The following table contains calculated values of elastic constant C11, elastic constant C33, elastic constant C44 and effective electron mass for 15 crystals of space group P4/mmm. The calculations were carried out in VASP 6.6.1 with PBEsol.

```
crystal     C11 (GPa)  C33 (GPa)  C44 (GPa)  electron mass (mₑ)
LuMgNO            326     373.43      132.2               0.170
InTlI2             38      38.75        8.3               0.270
Ba2TiPbO6         268     260.97       83.8               0.295
Mg5ZnSe6          126     128.78       43.1               0.311
CsBe4P3           154      90.32       40.3               0.351
BaNa4S2Cl2         38      36.28        4.2               0.361
CsNaNb2O6         336     386.33       86.0               0.380
CaZrSeO2          319     156.45       27.4               0.432
BaSrZr2O6         331     331.80       77.5               0.478
CsN3               29      51.71        1.6               0.542
SrLi4Se2I2         43      33.59        7.4               0.546
BaZrAl2O6         342     354.51      145.6               0.577
NaLaZr2O6         312     341.65       55.7               0.581
Sr2HfTiO6         323     359.74       95.8               0.609
Rb2PdBr4           21      18.91        6.9               0.836
```

As a rule, crystals with a higher elastic constant C33 are seen to have a higher elastic constant C11 as well, although there are exceptions. An exception to this tendency is formed by CsN3 and SrLi4Se2I2. The elastic constant C33 of CsN3 is higher (51.71 GPa against 33.59 GPa), yet its elastic constant C11 (29 GPa) is lower than that of SrLi4Se2I2 (43 GPa).

The elastic constant C11 ranges from 21 GPa for Rb2PdBr4 to 342 GPa for BaZrAl2O6. The 8 crystals that contain oxygen have a mean elastic constant C11 of 320 GPa. For the others, a mean of 64 GPa is found.